**Density of states near the Fermi level and Fermi velocity computed for a set of crystals that contain aluminium**

The table lists 8 crystals that contain aluminium with their density of states near the Fermi level and Fermi velocity. We calculated these values with PBE+rVV10L, using VASP. The mean atomic mass column requires no calculation. The formula alone determines it.

```
crystal               mean atomic mass (u)  DOS within 0.2 eV of the Fermi level (states/eV per atom)  mean Fermi velocity (×10⁵ m/s)
GaAlSb2 (C222)                          85                                                      0.378                           10.18
Al2Pt (antifluorite)                    83                                                      0.396                            9.88
Ti2AlPt (P3m1)                          79                                                      0.771                            2.48
AlSb (Pmmn)                             74                                                      0.442                            8.81
AlRu (R-3m)                             64                                                      0.749                            4.21
Ti2AlCu (P3m1)                          47                                                      0.582                            2.65
AlCu (R-3m)                             45                                                      0.331                            9.41
TiAl (P4/mmm)                           37                                                      0.913                            3.65
```

Among these crystals, the Fermi velocity is highest for GaAlSb2 (10.18 ×10⁵ m/s). It is lowest for Ti2AlPt (2.48 ×10⁵ m/s). A higher Fermi velocity usually goes with a lower density of states near the Fermi level in this set. An exception appears for GaAlSb2 and AlCu. Their Fermi velocities are 10.18 ×10⁵ m/s and 9.41 ×10⁵ m/s, so the Fermi velocity of GaAlSb2 is higher. Their densities of states near the Fermi level are 0.378 states/eV per atom and 0.331 states/eV per atom, so the density of states near the Fermi level of GaAlSb2 is higher. We separate the 3 crystals that contain titanium from the rest. Their mean Fermi velocity is 2.93 ×10⁵ m/s, against 8.50 ×10⁵ m/s for the others.